### Volume per atom and band gap of crystals that contain fluorine

Here we collect 10 crystals that contain fluorine together with their volume per atom and band gap. Every value was calculated with r2SCAN+rVV10, using the unnamed plane-wave code.

| crystal | structure | volume per atom (Å³) | band gap (eV) |
|---|---|---|---|
| LiF | rock salt | 7.8 | 10.39 |
| KF | CsCl type | 15.7 | 7.85 |
| CaMgF4 | R-3m | 11.5 | 7.29 |
| NaF | rock salt | 11.9 | 7.29 |
| ZnF2 | CdCl2 type | 11.3 | 4.61 |
| HF | rock salt | 5.1 | 3.74 |
| CdF2 | P6_3mc | 12.9 | 3.46 |
| K2NiF4 | I4/mmm | 14.7 | 2.51 |
| Cs2TlF3 | P-6m2 | 24.9 | 1.28 |
| CuF2 | CdCl2 type | 11.2 | 0.00 |

The volume per atom is largest for Cs2TlF3, at 24.9 Å³, and smallest for HF, at 5.1 Å³. For these crystals, the volume per atom does not rise or fall in any regular way with the band gap.